The table below lists the outward shift of the neighbours and maximum gap near the Fermi level of 10 sulfur vacancies, all calculated with r2SCAN in the unnamed code.

```
crystal      crystal structure                                                                 defect  mean outward shift of neighbours (Å)  max. gap near the Fermi level (eV)
Ga2SeS2                 I4_1md                                            S vacancy, cell of 39 atoms                                   0.1                                2.29
FeS2                      Pnnm                                            S vacancy, cell of 23 atoms                                   0.0                                0.34
W4SeS7                       –                       S vacancy (site 2 of 3), sheet, cell of 35 atoms                                   0.0                                1.34
MgIn4HgS8                F-43m                    S vacancy (next to 3 In and 1 Mg), cell of 27 atoms                                   0.0                                1.13
BeS                zinc blende                                            S vacancy, cell of 53 atoms                                  -0.1                                2.39
MgZnCd2TeS3                 Pm              S vacancy (next to 1 Cd, 2 Mg and 1 Zn), cell of 31 atoms                                  -0.3                                1.99
CdS                        R3m  S vacancy, −0.75% biaxial strain in the (111) plane, cell of 31 atoms                                  -0.3                                2.14
MgZn4SeS4                  R3m                              S vacancy (site 1 of 4), cell of 29 atoms                                  -0.3                                1.96
Zn2Cd3Se2S3                R3m                             S vacancy (next to 4 Cd), cell of 29 atoms                                  -0.4                                1.33
BaS2                      C2/c                                            S vacancy, cell of 23 atoms                                  -0.5                                1.91
```

Comparing the maximum gap near the Fermi level with the outward shift of the neighbours gave no clear pattern for the crystals in the table. The S vacancy in W4SeS7 and the S vacancy in Zn2Cd3Se2S3 had nearly the same maximum gap near the Fermi level (1.34 eV and 1.33 eV) but a clearly different outward shift of the neighbours: 0.0 Å against -0.4 Å.